## Results for crystals that contain boron: effective hole mass and maximum zone-centre phonon frequency without LO shift

The table lists the effective hole mass and maximum zone-centre phonon frequency without LO shift of 16 crystals that contain boron, calculated with PBEsol in VASP 6.6.1.

| crystal | structure | hole mass (mₑ) | max. phonon at Γ, no LO shift (cm⁻¹) |
|---|---|---|---|
| Al2GaBAs4 | Pmm2 | 0.190 | 571.86 |
| Al2BSbAs2 | Imm2 | 0.206 | 588.64 |
| B2Te5 | I4/m | 0.294 | 633.39 |
| B3Sb2As | I-4m2 | 0.213 | 657.88 |
| AlGaB2P4 | P-42m | 0.290 | 671.24 |
| BAs | zinc blende | 0.230 | 691.40 |
| B2PN | I-42d | 0.806 | 924.00 |
| AlB2PN2 | I-4m2 | 0.369 | 936.10 |
| AlGaB2N4 | Amm2 | 0.618 | 939.76 |
| BSbO4 | I4_1/amd | 1.707 | 965.43 |
| B6Bi | R-3m | 0.472 | 970.75 |
| ScGaB2N4 | Cm | 1.199 | 972.40 |
| B6PN5 | R3 | 1.214 | 1087.74 |
| AlIn2B3N6 | P31m | 0.658 | 1095.59 |
| KMgBO3 | P6_3/mmc | 1.249 | 1183.49 |
| TiBN2Cl | I-4m2 | 0.778 | 1548.61 |

Of the crystals in the table, BSbO4 has the largest effective hole mass (1.707 mₑ) and Al2GaBAs4 has the smallest effective hole mass (0.190 mₑ). The maximum zone-centre phonon frequency without LO shift mostly follows the effective hole mass: crystals with a larger effective hole mass generally show a higher maximum zone-centre phonon frequency without LO shift. An exception can be seen in BSbO4 and TiBN2Cl. With an effective hole mass of 1.707 mₑ against 0.778 mₑ, BSbO4 has the larger effective hole mass, and still its maximum zone-centre phonon frequency without LO shift is lower: 965.43 cm⁻¹ against 1548.61 cm⁻¹ for TiBN2Cl. Likewise, the tendency does not hold for B2PN and B6Bi. B2PN has the larger effective hole mass of the two (0.806 mₑ, while B6Bi has 0.472 mₑ), and yet its maximum zone-centre phonon frequency without LO shift (924.00 cm⁻¹) is lower than that of B6Bi (970.75 cm⁻¹). A mean effective hole mass of 0.210 mₑ is found for the 4 crystals that contain arsenic, against 0.804 mₑ for the remaining ones.